The table lists the volume per atom and density of 17 crystals of space group P-6m2, as calculated with PBEsol in GPAW. The mean atomic mass column is obtained from the formula alone, not from the calculations.

| crystal | volume per atom (Å³) | mean atomic mass (u) | density (g/cm³) |
|---|---|---|---|
| TaVN2 | 9.6 | 65.0 | 11.20 |
| WMoN2 | 10.0 | 77.0 | 12.81 |
| WMo6C7 | 10.2 | 60.3 | 9.85 |
| TaMoN2 | 10.2 | 76.2 | 12.45 |
| ZrCo6SiGe5 | 12.6 | 64.3 | 8.45 |
| Ni3Ge2 | 12.7 | 64.3 | 8.41 |
| ZrCo6Ge5Sn | 13.3 | 71.3 | 8.92 |
| TiNbAlC | 13.9 | 44.9 | 5.37 |
| Ti4AlSnC2 | 14.1 | 45.1 | 5.32 |
| ZrTi7S8 | 14.7 | 42.7 | 4.81 |
| Fe4Te3Se | 16.7 | 85.6 | 8.49 |
| Ga5Cd | 18.6 | 76.8 | 6.87 |
| InAsS2 | 21.8 | 63.5 | 4.84 |
| Cu3Te2Se | 22.7 | 87.5 | 6.39 |
| TaNbIn2Se4 | 22.9 | 102.4 | 7.44 |
| RbTiPBr2 | 28.9 | 64.8 | 3.72 |
| Ba6AgBiN2 | 32.9 | 116.9 | 5.90 |

When the crystals are compared by density, those with the higher values are mostly found to have a smaller volume per atom. An exception is found for TaNbIn2Se4 and Ti4AlSnC2: the density of TaNbIn2Se4 is higher (7.44 g/cm³ against 5.32 g/cm³), yet its volume per atom is larger (22.9 Å³ against 14.1 Å³). For TaNbIn2Se4 and Ti4AlSnC2, the ordering in density is set by the atomic masses. The atoms of TaNbIn2Se4 are heavier on average (102.4 u against 45.1 u), and this outweighs its larger volume per atom, since density is the ratio of the two. The tendency is also broken by Cu3Te2Se and ZrTi7S8. With 6.39 g/cm³, the density of Cu3Te2Se is higher than the 4.81 g/cm³ of ZrTi7S8, whereas its volume per atom of 22.7 Å³ is larger than the 14.7 Å³ of ZrTi7S8. The higher density of Cu3Te2Se compared with ZrTi7S8 comes from its heavier atoms: 87.5 u on average, against 42.7 u. Its volume per atom is larger, but density is the mean atomic mass over the volume per atom, and here the difference in mass dominates. A mean volume per atom of 10.1 Å³ is found for the 3 crystals that contain molybdenum, compared with 18.2 Å³ for the rest. The volume per atom of Ba6AgBiN2, 32.9 Å³, is the largest value in the table. At the other end, 9.6 Å³ is obtained for TaVN2.